The band gap and volume per atom given below for 8 crystals that contain calcium were obtained from vdW-DF-cx calculations performed with SIESTA. The mean atomic mass is fixed by the chemical formula and is therefore not a result of the calculations.

\begin{tabular}{lrrr}
\hline
crystal & band gap (eV) & mean atomic mass (u) & volume per atom (Å³) \\
\hline
CaF2 (fluorite) & 7.35 & 26.02 & 13.58 \\
SrCaNF (R3m) & 1.88 & 40.18 & 16.99 \\
Ca2ScTaO6 (P4/mmm) & 1.79 & 40.21 & 12.81 \\
SrCaSn2O6 (I-42m) & 1.66 & 46.11 & 13.23 \\
CaPb3 (Cu3Au type) & 0.00 & 165.42 & 29.48 \\
Ca2P (R-3m) & 0.00 & 37.04 & 32.84 \\
CaPbPI (Pmm2) & 0.00 & 101.29 & 40.16 \\
CaZn2Cu3 (Cmmm) & 0.00 & 60.25 & 15.53 \\
\hline
\end{tabular}

As a rule, though not in every case, the band gap is smaller for crystals whose mean atomic mass is higher. SrCaSn2O6 and Ca2P provide a counterexample. The mean atomic mass of SrCaSn2O6 is higher (46.11 u against 37.04 u), but the band gap of SrCaSn2O6 is larger (1.66 eV against 0.00 eV).

It should be borne in mind that these calculations give no indication of whether every crystal listed can be synthesised. Some are known only as hypothetical structures.